# Results for crystals with the Heusler structure: density and lattice parameter a

Here the calculated density and lattice parameter a are shown for 8 crystals with the Heusler structure. The values come from PW91 calculations carried out in SIESTA 5.4.2. The mean atomic mass is taken from the formula of each crystal and does not come from the calculations.

```
crystal  mean atomic mass (u)  density (g/cm³)   a (Å)
MgSc2Al                 35.30            2.800  6.9449
YZn2Cu                  70.80            7.068  6.4324
Lu2MgAl                100.31            7.193  7.1822
LiAg2Ge                 73.83            7.295  6.4543
LiPd2Ge                 73.10            8.525  6.1075
LiPd2Sb                 85.39            8.612  6.4103
AlRu2Mo                 81.27            9.360  6.1330
LiZrPt2                122.08           12.213  6.4279
```

Across most of the table, the crystals with a higher density are the ones with a smaller lattice parameter a. LiPd2Ge and LiZrPt2 are one counterexample. The density of LiZrPt2 (12.213 g/cm³) is higher than that of LiPd2Ge (8.525 g/cm³), but the lattice parameter a of LiZrPt2 (6.4279 Å) is larger than that of LiPd2Ge (6.1075 Å). The lattice parameter a ranges from 6.1075 Å for LiPd2Ge to 7.1822 Å for Lu2MgAl. Among the crystals, 3 contain aluminium. Their mean lattice parameter a is 6.7534 Å, compared with 6.3665 Å for the remaining ones.